## Computed density, minimum direct gap and width of the top valence band of selected crystals that contain iodine

Table contents: density, minimum direct gap and width of the top valence band of 8 crystals that contain iodine, from PBEsol calculations performed with the unnamed code.

| crystal | density (g/cm³) | minimum direct gap (eV) | top valence band width (eV) |
|---|---|---|---|
| AgI (rock salt) | 7.27 | 2.5 | 2.78 |
| Ag3SI (Pm-3m) | 6.94 | 0.9 | 1.74 |
| CdI2 (CdI2 type) | 6.22 | 2.6 | 1.54 |
| TlSnI3 (Cmcm) | 6.08 | 1.5 | 0.80 |
| CuI (zinc blende) | 6.04 | 1.2 | 1.74 |
| CrI3 (BiI3 type) | 6.03 | 1.1 | 0.92 |
| MgI2 (CdI2 type) | 4.92 | 3.7 | 1.70 |
| KI (zinc blende) | 2.28 | 4.0 | 0.07 |

Among the listed crystals, density is highest for AgI (7.27 g/cm³) and lowest for KI (2.28 g/cm³). A higher density is mostly accompanied by a larger width of the top valence band. TlSnI3 deviates from this trend: its density (6.08 g/cm³) exceeds that of MgI2 (4.92 g/cm³), yet its width of the top valence band (0.80 eV) is smaller than that of MgI2 (1.70 eV). A further deviation occurs for CdI2 and CuI. With density values of 6.22 g/cm³ and 6.04 g/cm³, CdI2 has the higher density, yet its width of the top valence band (1.54 eV) is smaller than that of CuI (1.74 eV).